# Density, mean nearest-neighbour distance and formation energy for crystals that contain tellurium

I calculated the density, mean nearest-neighbour distance and formation energy of 7 crystals that contain tellurium with PBEsol, using VASP 6.6.1, and put the results in the table below. The mean atomic mass column comes straight from the chemical formula, not from the calculations.

| crystal | structure | mean atomic mass (u) | density (g/cm³) | mean nearest-neighbour distance (Å) | formation energy (eV/atom) |
|---|---|---|---|---|---|
| ZnAg2SiTe4 | I-4 | 102.5 | 5.87 | 2.6044 | -0.132 |
| AlAuTeSe | R3m | 107.6 | 6.58 | 2.4808 | -0.252 |
| Ca6As2TeC | P4/mmm | 53.0 | 2.86 | 2.8952 | -0.286 |
| Zn2CdHgTe2Se2 | Pmm2 | 107.1 | 6.32 | 2.5666 | -0.395 |
| Mg2Cd3Te5 | Imm2 | 102.4 | 5.02 | 2.7935 | -0.553 |
| Y4Te2Se | R-3m | 98.5 | 5.89 | 2.9598 | -1.280 |
| SnTe2O6 | P2_1/c | 52.2 | 4.99 | 1.9164 | -1.300 |

The mean nearest-neighbour distance ranges from 1.9164 Å for SnTe2O6 up to 2.9598 Å for Y4Te2Se. In this set, the density and the mean nearest-neighbour distance don't seem to be connected in any obvious way.